**Work function and density of states near the Fermi level of films that contain silicon**

Using VASP 6.6.1 with r2SCAN, we computed the work function and density of states near the Fermi level of 7 films that contain silicon, and the table reports the results.

| crystal | crystal structure | film | work function (eV) | DOS within 0.2 eV of the Fermi level (states/eV per atom) |
|---|---|---|---|---|
| NiPt3Si4(010) | P2_1/m | 7.1 Å | 4.78 | 0.34 |
| HfTiSi2Ge2(110) | F222 | 10.7 Å | 4.06 | 0.42 |
| IrRuSi2(110) | P4/mmm | 14.8 Å | 4.86 | 0.42 |
| SiSn2Pb(010) | P2_1/m | 4.4 Å | 4.17 | 0.43 |
| TiNiSiGe(100) | Pmn2_1 | 7.7 Å | 4.35 | 0.47 |
| TiNbSi2Ge2(100) | C2 | 6.4 Å | 4.27 | 0.51 |
| Ti2NiPtSi2(100) | Pmn2_1 | 3.7 Å | 4.43 | 0.71 |

Of all entries, IrRuSi2(110) shows the largest work function and HfTiSi2Ge2(110) the smallest, at 4.86 eV and 4.06 eV respectively. The data give no clear sign that the work function depends on the density of states near the Fermi level. A mean work function of 4.23 eV is found for the 3 crystals that contain germanium, compared with 4.56 eV for the rest.